For this sheet I ran PBE calculations in the unnamed plane-wave code on 10 crystals that contain lead. The table gives the resulting density and mean nearest-neighbour distance. The mean atomic mass is not a result of my calculations. It follows directly from the formula.

| crystal | structure | density (g/cm³) | mean nearest-neighbour distance (Å) | mean atomic mass (u) |
|---|---|---|---|---|
| Be3PbO4 | P-62c | 5.833 | 1.7248 | 37.3 |
| CaTi2PbTeO5 | Amm2 | 5.190 | 2.0569 | 55.1 |
| SrGe2PbO6 | P4/mmm | 7.647 | 2.0922 | 53.6 |
| LiPb2BiO6 | P4/mmm | 7.858 | 2.2940 | 72.6 |
| SiGe3Pb2 | P3m1 | 6.440 | 2.6136 | 110.1 |
| ZnPb2Se2S | I-4m2 | 5.649 | 2.6982 | 111.6 |
| SnPb4S5 | I4/mmm | 6.892 | 2.9627 | 110.8 |
| Sn4PbTe4Se | I4mm | 6.449 | 3.0405 | 127.1 |
| Na4MgInPb2 | P-6m2 | 4.378 | 3.1974 | 80.7 |
| La5Pb3 | P6_3/mcm | 7.682 | 3.3416 | 164.5 |

In this table La5Pb3 has the largest mean nearest-neighbour distance, 3.3416 Å, and Be3PbO4 the smallest, 1.7248 Å. In most cases, the crystal with the higher mean atomic mass also has the larger mean nearest-neighbour distance. I note an exception in ZnPb2Se2S and Na4MgInPb2: ZnPb2Se2S has the higher mean atomic mass (111.6 u, against 80.7 u for Na4MgInPb2), while its mean nearest-neighbour distance of 2.6982 Å is smaller than the 3.1974 Å of Na4MgInPb2.